**Maximum zone-centre phonon frequency without LO shift and lattice parameter a for a set of crystals with the half-Heusler structure that contain oxygen**

This table contains 9 crystals with the half-Heusler structure that contain oxygen. Their maximum zone-centre phonon frequency without LO shift and lattice parameter a were computed with PBE in CP2K. The mean atomic mass is not a result of the calculations but follows from the chemical formula.

```
crystal  max. phonon at Γ, no LO shift (cm⁻¹)   a (Å)  mean atomic mass (u)
ZrSO                                      359  5.7873                 46.43
TiSeO                                     262  5.7397                 47.61
KAgO                                      227  6.1462                 54.32
ZrSeO                                     260  5.9992                 62.06
CuAgO                                     118  5.5183                 62.47
CeSO                                      292  6.1436                 62.73
InAgO                                     111  5.9344                 79.56
HfSeO                                     249  5.9416                 91.15
AgAuO                                      85  5.8199                106.95
```

Among the crystals listed, KAgO has the largest lattice parameter a, at 6.1462 Å, and CuAgO the smallest, at 5.5183 Å. Within this set, the lattice parameter a gives no clear indication of the mean atomic mass. Along the series TiSeO 5.7397 Å, ZrSeO 5.9992 Å, HfSeO 5.9416 Å, where only one element changes down a group, the lattice parameter a rises at some steps and falls at others.